Volume per atom, band gap, lattice parameter b and formation energy for a set of crystals of space group P-1

For 7 crystals of space group P-1, we calculated the volume per atom, band gap, lattice parameter b and formation energy with optB88-vdW, using SIESTA. The results are collected in the table.

\begin{tabular}{lrrrr}
\hline
crystal & volume per atom (Å³) & band gap (eV) & b (Å) & formation energy (eV/atom) \\
\hline
ZrHf2TiO8 & 12.3 & 2.431 & 5.754 & -3.719 \\
ZrHfTi2O8 & 11.7 & 2.100 & 5.651 & -3.610 \\
HfTa2WO8 & 12.0 & 0.000 & 5.744 & -2.893 \\
ZrTiSiSnO8 & 11.1 & 1.622 & 5.540 & -2.814 \\
HfTaW2O8 & 11.9 & 0.000 & 5.746 & -2.697 \\
H3C4S2NO & 11.8 & 0.864 & 5.589 & -0.266 \\
H3Se2C4NO & 12.8 & 0.544 & 6.048 & -0.107 \\
\hline
\end{tabular}

The volume per atom ranges from 11.1 Å³ for ZrTiSiSnO8 to 12.8 Å³ for H3Se2C4NO. If you compare the volume per atom and the lattice parameter b column, you will see that a larger volume per atom mostly goes with a larger lattice parameter b. Not every pair fits. Take HfTa2WO8 (volume per atom 12.0 Å³, lattice parameter b 5.744 Å) and HfTaW2O8 (volume per atom 11.9 Å³, lattice parameter b 5.746 Å): HfTa2WO8 has the larger volume per atom, yet its lattice parameter b is smaller.